### Computed band gap on the k-point mesh and maximum atomic spin moment of crystals of four elements

For 7 crystals of four elements, we calculated band gap on the k-point mesh and maximum atomic spin moment with PBE+U as implemented in VASP, and the results are collected below. A gap below 0.1 eV counts as zero.

| crystal | structure | gap on the k-point mesh (eV) | max. spin moment of an atom (μB) |
|---|---|---|---|
| EuHf3Mn4Ge4 | Pm | 0.00 | 6.7 |
| LiLaMn2F8 | I422 | 4.41 | 4.7 |
| Na2V3MnO8 | R3c | 1.80 | 4.6 |
| V7FeAg4O16 | Pm | 0.66 | 4.3 |
| K2MnCrF10 | Pmc2_1 | 1.80 | 3.0 |
| Cr4Cd2O9F2 | C2/m | 0.00 | 2.8 |
| Ca3CoNiO6 | R-3c | 1.33 | 1.8 |

At one end of the maximum atomic spin moment range we find EuHf3Mn4Ge4 with 6.7 μB, and at the other end Ca3CoNiO6 with 1.8 μB. Knowing the band gap on the k-point mesh of a crystal here tells you little about its maximum atomic spin moment. Among the crystals that contain manganese, 4 in number, the mean maximum atomic spin moment is 4.8 μB. For the other crystals it is 3.0 μB.